Listed below are 11 crystals of space group P6_322. Their density, mean nearest-neighbour distance and formation energy were calculated in UPET with PET-OMat-S.

| crystal | density (g/cm³) | mean nearest-neighbour distance (Å) | formation energy (eV/atom) |
|---|---|---|---|
| Co3N | 8.210 | 1.8704 | 0.05 |
| Ni3N | 8.018 | 1.8799 | 0.01 |
| W3N | 17.449 | 2.1107 | -0.06 |
| Fe3N | 7.463 | 1.9067 | -0.09 |
| Al5W | 5.729 | 2.7588 | -0.15 |
| TaAl5 | 5.361 | 2.8129 | -0.17 |
| Mo3N | 9.444 | 2.0861 | -0.25 |
| ZrMo2N3 | 8.326 | 2.2137 | -0.79 |
| Zr3N | 6.548 | 2.2707 | -0.99 |
| Ca2ZnTe3 | 4.787 | 3.1122 | -1.05 |
| Zr3C2N | 6.750 | 2.3344 | -1.08 |

On the whole, the larger the mean nearest-neighbour distance, the lower the density. For W3N the mean nearest-neighbour distance is larger than for Co3N (2.1107 Å, 1.8704 Å), but the density is higher (17.449 g/cm³, 8.210 g/cm³).

Despite close mean nearest-neighbour distance values of 2.1107 Å and 2.0861 Å, W3N and Mo3N differ clearly in density: 17.449 g/cm³ and 9.444 g/cm³. Mean density: 9.026 g/cm³ for the 8 crystals that contain nitrogen, 5.292 g/cm³ for the rest.